Calculations with PBEsol in SIESTA 5.4.2 provided the elastic constant C13, volume per atom, minimum optical phonon frequency and density of 14 crystals of two elements, which are presented in the following table.

| crystal | C13 (GPa) | volume per atom (Å³) | min. optical phonon at Γ (cm⁻¹) | density (g/cm³) |
|---|---|---|---|---|
| WO2 (rutile) | 177.0 | 11.0 | 128 | 10.88 |
| HfO2 (rutile) | 158.3 | 12.4 | 95 | 9.40 |
| WSi2 (P6_222) | 145.2 | 13.4 | 154 | 9.94 |
| WSi2 (I4/mmm) | 97.8 | 13.4 | 262 | 9.90 |
| AgRu3 (P4/mmm) | 188.7 | 14.3 | 112 | 11.97 |
| WP (WC type) | 183.2 | 14.4 | 401 | 12.41 |
| Al3Mo (I4/mmm) | 83.7 | 14.9 | 199 | 4.92 |
| TiAl3 (I4/mmm) | 48.7 | 15.6 | 205 | 3.42 |
| LiAg2 (P-3m1) | 37.6 | 16.0 | 58 | 7.70 |
| CaAl2 (I4/mmm) | 49.7 | 21.6 | 177 | 2.41 |
| AuHg (NiAs type) | 68.0 | 22.4 | 68 | 14.74 |
| Sn6O (P-31m) | 53.8 | 24.1 | −97 | 7.18 |
| Pb2Bi (P6/mmm) | 29.4 | 30.8 | −30 | 11.21 |
| HgTe (wurtzite) | 34.2 | 34.9 | 23 | 7.82 |

On the whole, a higher elastic constant C13 is accompanied by a smaller volume per atom. An exception is AgRu3. Its elastic constant C13 (188.7 GPa) is higher than that of HfO2 (158.3 GPa), yet its volume per atom, 14.3 Å³, is larger than the 12.4 Å³ of HfO2. Of all entries, AgRu3 has the highest elastic constant C13 and Pb2Bi the lowest elastic constant C13, at 188.7 GPa and 29.4 GPa respectively. In the table of phonon frequencies, negative values denote imaginary frequencies, which indicate that the structure is not stable in this form.